Here are 8 crystals that contain aluminium. For each one the table gives the density, formation energy and volume per atom. These are calculated values, from PBEsol runs in CP2K 2026.2.

<table>
<tr><th>crystal</th><th>structure</th><th>density (g/cm³)</th><th>formation energy (eV/atom)</th><th>volume per atom (Å³)</th></tr>
<tr><td>BaSrAl8</td><td>P4/mmm</td><td>3.217</td><td>−0.2392</td><td>22.753</td></tr>
<tr><td>AlGaAsN</td><td>P1</td><td>4.645</td><td>−0.2914</td><td>16.591</td></tr>
<tr><td>Al3Ru</td><td>R-3m</td><td>4.938</td><td>−0.2099</td><td>15.301</td></tr>
<tr><td>TiTaAl6</td><td>Cmmm</td><td>5.152</td><td>−0.3587</td><td>15.742</td></tr>
<tr><td>TiTa2Al9</td><td>Fmmm</td><td>5.725</td><td>−0.3502</td><td>15.773</td></tr>
<tr><td>Al2NiCu</td><td>P4/mmm</td><td>5.915</td><td>−0.4525</td><td>12.365</td></tr>
<tr><td>AlIn3Bi4</td><td>P-43m</td><td>6.705</td><td>0.0737</td><td>37.378</td></tr>
<tr><td>TiAlRu2</td><td>Heusler</td><td>8.327</td><td>−0.7309</td><td>13.809</td></tr>
</table>

The largest volume per atom belongs to AlIn3Bi4, with 37.378 Å³. The smallest volume per atom belongs to Al2NiCu, with 12.365 Å³. On the whole, a crystal with a higher formation energy also has a larger volume per atom. This is a tendency, not a law. Al3Ru and AlGaAsN break the pattern. With −0.2099 eV/atom against −0.2914 eV/atom, Al3Ru has the higher formation energy. Its volume per atom of 15.301 Å³ is smaller than the 16.591 Å³ of AlGaAsN.